### Calculated Fermi velocity, degree of spin polarisation near the Fermi level and net spin moment per atom of crystals of three elements

All of the numbers in the following table come from calculations with LDA, run in GPAW 26.7.0. They give the Fermi velocity, degree of spin polarisation near the Fermi level and net spin moment per atom of 7 crystals of three elements. The structures used here were not relaxed with the same method but had been relaxed beforehand with PBEsol.

```
crystal               mean Fermi velocity (×10⁵ m/s)  degree of spin polarisation (%)  net moment per atom (μB)
Y2CoAg (P4/mmm)                                  3.7                             5.66                      0.05
Fe2NiPt (Pmmm)                                   3.7                            30.83                      1.56
AlFeRe2 (Pmmm)                                   3.0                            12.12                      0.11
FeCo2Pt (Pmmm)                                   2.8                            38.89                      1.53
NiPt2Ru (Heusler)                                2.5                            14.02                      0.39
Co2NiAg (Pmm2)                                   2.3                            71.06                      0.96
VNiSi (half-Heusler)                             1.5                            71.16                      0.27
```

As a rule of thumb for this table, a higher degree of spin polarisation near the Fermi level mostly comes with a lower Fermi velocity, even if not every pair of crystals follows it. We should not expect the rule to hold for every pair. For Fe2NiPt and AlFeRe2, the degree of spin polarisation near the Fermi level values are 30.83 % and 12.12 %, so Fe2NiPt has the higher one, but the Fermi velocity values are 3.7 ×10⁵ m/s and 3.0 ×10⁵ m/s, and the Fermi velocity of Fe2NiPt is higher. It can also help to split the table into groups. The 4 crystals that contain nickel have a mean Fermi velocity of 2.5 ×10⁵ m/s, while the rest have a mean of 3.2 ×10⁵ m/s.